For 21 arsenic-doped crystals, the substitution energy and change in volume per atom were calculated with r2SCAN using GPAW 26.7.0, and the results are collected in the table below.

```
crystal     crystal structure                      defect  substitution energy (eV)  change in volume (%)
GeC               zinc blende  As-doped, cell of 32 atoms                     2.605                  4.38
Si3Ge2                     Cm  As-doped, cell of 30 atoms                     0.620                  0.25
HfBe2                  P6/mmm  As-doped, cell of 36 atoms                    -2.301                  0.57
Be3CdSeS3                P3m1  As-doped, cell of 32 atoms                     2.534                  0.38
ZnS               zinc blende  As-doped, cell of 32 atoms                     2.850                  0.86
Mo3Si                   Pm-3n  As-doped, cell of 32 atoms                     1.124                  0.39
Li2Cu2TeSe               P4mm  As-doped, cell of 24 atoms                     0.412                 -2.60
ZrSiS                  P4/nmm  As-doped, cell of 24 atoms                     0.125                  0.49
Si2Ge                    P3m1  As-doped, cell of 24 atoms                     0.544                  0.28
ZrSO                   P4/nmm  As-doped, cell of 24 atoms                     2.934                  1.15
Zn2PBr                   P3m1  As-doped, cell of 36 atoms                     0.180                  0.77
Si3Ge5                   P3m1  As-doped, cell of 32 atoms                     0.537                  0.40
TaSi2                  P6_222  As-doped, cell of 27 atoms                     0.570                  0.60
Si7Ge2C3                   Cm  As-doped, cell of 36 atoms                    -0.017                  0.18
Si3C                     P3m1  As-doped, cell of 32 atoms                     0.144                  5.20
SiGe5                    P3m1  As-doped, cell of 36 atoms                     0.473                  0.96
Ge                       Ia-3  As-doped, cell of 32 atoms                     0.262                  0.56
Si4Ge                     R3m  As-doped, cell of 30 atoms                     0.553                 -0.34
MgZnTe2                 P-4m2  As-doped, cell of 32 atoms                     1.799                 -1.47
Si                       Ia-3  As-doped, cell of 32 atoms                     0.297                  0.10
SiGe              zinc blende  As-doped, cell of 32 atoms                     0.695                 -0.28
```

The largest change in volume per atom in the table belongs to As-doped Si3C, at 5.20 %, while the smallest is that of As-doped Li2Cu2TeSe, at -2.60 %. For the crystals considered here, the substitution energy and the change in volume per atom vary largely independently of each other. A mean change in volume per atom of 3.25 % is found for the 3 crystals that contain carbon, compared with 0.17 % for the rest of the table.

Only neutral defects are treated, with energies defined relative to the pure elements as the source and sink of atoms.